Crystals of space group P-3m1: mean nearest-neighbour distance, density and effective electron mass

Listed are 9 crystals of space group P-3m1 and their mean nearest-neighbour distance, density and effective electron mass. The calculations used PBE and were carried out in GPAW. The mean atomic mass is given for reference. It is derived from the formula, not computed.

| crystal | mean nearest-neighbour distance (Å) | density (g/cm³) | mean atomic mass (u) | electron mass (mₑ) |
|---|---|---|---|---|
| RbAgI2 | 3.28 | 4.79 | 111.78 | 0.255 |
| RbAgBr2 | 3.10 | 4.51 | 88.29 | 0.306 |
| RbAgCl2 | 2.96 | 3.86 | 66.06 | 0.379 |
| CsInI2 | 3.66 | 4.03 | 125.38 | 0.406 |
| LaAl2BiO6 | 1.98 | 6.10 | 49.78 | 0.468 |
| Ba2SrO3 | 2.72 | 5.55 | 68.38 | 0.515 |
| Ba3CaMn4O12 | 2.11 | 5.59 | 43.19 | 0.684 |
| Zr2HfO6 | 2.21 | 7.63 | 50.77 | 0.906 |
| ZrHf2O6 | 2.21 | 9.10 | 60.47 | 1.002 |

Crystals with a larger effective electron mass tend to have a higher density as well. Compare RbAgCl2 with RbAgI2. With 0.379 mₑ against 0.255 mₑ, RbAgCl2 has the larger effective electron mass. Its density, however, is lower, at 3.86 g/cm³ against 4.79 g/cm³. The effective electron mass is largest for ZrHf2O6, at 1.002 mₑ, and smallest for RbAgI2, at 0.255 mₑ.